## Calculated distance to the site's neighbours and change in volume per atom of point defects in crystals that contain carbon

The table below lists the distance to the site's neighbours and change in volume per atom of 10 point defects in crystals that contain carbon, calculated at the PET-MAD-S 1.6 level with UPET.

```
crystal,crystal structure,defect,mean distance to neighbours (Å),change in volume (%)
SiC,R3m,14.3% B,1.916,-3.29
Si3Ge4C,R3m,"P-doped, cell of 32 atoms",2.317,-0.97
Si3GeSnC3,P3m1,8.33% N,2.113,0.17
W2C,P-31m,"B-doped, cell of 27 atoms",2.126,0.48
VMoC,Cm,"12.5% Nb, +1% biaxial strain in the (11-20) plane",2.128,0.93
ZrWCS,P-6m2,"Br-doped, cell of 32 atoms",2.804,0.97
TiTaC2,R-3m,"F-doped, cell of 28 atoms",2.394,1.34
Hf2Ti4C3N3,C2,"S-doped, cell of 36 atoms",2.384,2.69
NbW2C2N,P3m1,"P-doped, cell of 24 atoms",2.342,3.75
Ge5C,I-4m2,"In-doped, cell of 30 atoms",2.627,5.16
```

Of all entries, In-doped Ge5C shows the largest change in volume per atom, 5.16 %, and SiC with 14.3% B the smallest, -3.29 %. A larger distance to the site's neighbours is mostly found in crystals whose change in volume per atom is also larger. This trend does not hold for every pair, however. Of P-doped NbW2C2N and Br-doped ZrWCS, P-doped NbW2C2N has the larger change in volume per atom (3.75 % against 0.97 %), yet its distance to the site's neighbours (2.342 Å) is smaller than that of Br-doped ZrWCS (2.804 Å). A further exception concerns B-doped W2C and P-doped Si3Ge4C: although B-doped W2C has the larger change in volume per atom (0.48 % against -0.97 %), its distance to the site's neighbours of 2.126 Å is smaller than the 2.317 Å found for P-doped Si3Ge4C. A mean change in volume per atom of -1.36 % is found for the 3 crystals that contain silicon, against 2.19 % for the remaining crystals.